For 13 crystals that contain antimony, we compute the maximum atomic spin moment and band gap on the k-point mesh with r2SCAN, using VASP, and collect the results in the table below. The calculations use crystal structures that we relax beforehand with PBE+U. Zero stands for any gap under 0.1 eV. The formula of each crystal fixes its mean atomic mass, so this column is not a result of the calculations.

| crystal | structure | max. spin moment of an atom (μB) | gap on the k-point mesh (eV) | mean atomic mass (u) |
|---|---|---|---|---|
| Na5MnSbO6 | P-31c | 4.5 | 0.0 | 29.82 |
| Li2Fe3SbO8 | Cc | 4.1 | 1.1 | 30.80 |
| Ca2VSbO6 | C2/m | 1.8 | 0.8 | 34.89 |
| LiCrSbO4 | P4_322 | 3.7 | 0.4 | 34.96 |
| Fe7SbO12 | Cm | 4.1 | 0.6 | 35.23 |
| Ti2V2Sb2O11 | C2/m | 1.1 | 0.0 | 36.30 |
| MnCr2SbO6 | R3 | 4.5 | 0.0 | 37.67 |
| MnCo4SbO8 | C2/m | 3.8 | 0.0 | 38.60 |
| CoAgSbF6 | P4_2nm | 2.8 | 1.2 | 44.73 |
| SrV2Sb2O7 | R32 | 1.7 | 1.5 | 45.42 |
| Sr5Cr2SbO10 | I4/mmm | 2.4 | 0.0 | 45.77 |
| Ba3MnSb2O9 | C2/c | 4.5 | 1.4 | 56.96 |
| Mn2PbSb3O8 | Ama2 | 4.5 | 0.6 | 57.88 |

With a mean atomic mass of 45.42 u for SrV2Sb2O7 and 45.77 u for Sr5Cr2SbO10, the two crystals are almost equal in this respect, yet the band gap on the k-point mesh is 1.5 eV for SrV2Sb2O7 and 0.0 eV for Sr5Cr2SbO10. In this table, the mean atomic mass and the band gap on the k-point mesh show no clear relation. The mean band gap on the k-point mesh is 0.1 eV for the 3 crystals that contain chromium, compared with 0.7 eV for the rest of the table.